Films that contain tantalum compared by density of states near the Fermi level and mean nearest-neighbour distance

The table lists density of states near the Fermi level and mean nearest-neighbour distance for 9 films that contain tantalum, calculated with PBE in the unnamed code.

```
crystal,crystal structure,film,DOS within 0.2 eV of the Fermi level (states/eV per atom),mean nearest-neighbour distance (Å)
Ta2NbC3(10-10),P-3m1,13.7 Å,0.3,2.14
TiTaC2(110),P4/mmm,13.3 Å,0.3,2.16
TaNbCN(11-20),R3m,7.9 Å,0.4,2.10
TaVC2(11-20),R-3m,9.2 Å,0.5,2.08
TaTeS(001),F-43m,5.3 Å,0.5,2.54
Ta2NbSi2Ge4(001),C222,20.0 Å,0.6,2.63
TaNb3AsP3(010),Cm,6.7 Å,0.6,2.47
Ta2NbGe6(001),C222,6.8 Å,0.9,2.66
TaNbW(10-10),–,"8 Å, Nb at the surface",1.0,2.69
```

In most pairs, the crystal with the larger mean nearest-neighbour distance also has the higher density of states near the Fermi level. An exception appears with TiTaC2(110) (mean nearest-neighbour distance 2.16 Å, density of states near the Fermi level 0.3 states/eV per atom) and TaVC2(11-20) (mean nearest-neighbour distance 2.08 Å, density of states near the Fermi level 0.5 states/eV per atom): the crystal with the larger mean nearest-neighbour distance, TiTaC2(110), has the lower density of states near the Fermi level. A mean density of states near the Fermi level of 0.4 states/eV per atom holds for the 4 crystals that contain carbon, compared with 0.7 states/eV per atom for the others.